The table lists the mean nearest-neighbour distance, density and formation energy of 15 crystals that contain carbon, calculated with PBEsol in the unnamed plane-wave code.

| crystal | structure | mean nearest-neighbour distance (Å) | density (g/cm³) | formation energy (eV/atom) |
|---|---|---|---|---|
| Si5C3 | R3m | 1.880 | 3.00 | 0.1929 |
| SnCS4 | C2/m | 1.939 | 3.07 | 0.1014 |
| Si4GeC3 | P-4m2 | 1.958 | 3.72 | 0.0564 |
| Si2SnCS8 | P3m1 | 2.002 | 1.48 | 0.2088 |
| Si3GeSn2C4 | R3m | 2.019 | 5.11 | 0.4616 |
| Si5SnC2 | Cm | 2.037 | 3.91 | 0.1894 |
| SrGeCO | P3m1 | 2.092 | 4.19 | 0.1360 |
| Ge3C | P3m1 | 2.120 | 5.63 | 0.5641 |
| NbAlC2 | R-3m | 2.172 | 5.78 | -0.0866 |
| Hf2Ti2NbC2N3 | Imm2 | 2.176 | 9.48 | -1.4459 |
| Ta4VC5 | R-3m | 2.181 | 13.16 | -0.6327 |
| Ta6VC7 | Immm | 2.186 | 13.56 | -0.6449 |
| Nb4MoCN4 | P3m1 | 2.192 | 8.39 | -0.9812 |
| MgZrSeC | P3m1 | 2.197 | 3.99 | -0.1620 |
| Ge4Sn5C | Imm2 | 2.469 | 5.82 | 0.2665 |

The mean nearest-neighbour distance and the density mostly rise together across the table. MgZrSeC has a larger mean nearest-neighbour distance than NbAlC2 (2.197 Å against 2.172 Å). Its density, at 3.99 g/cm³, is nevertheless lower than the 5.78 g/cm³ of NbAlC2.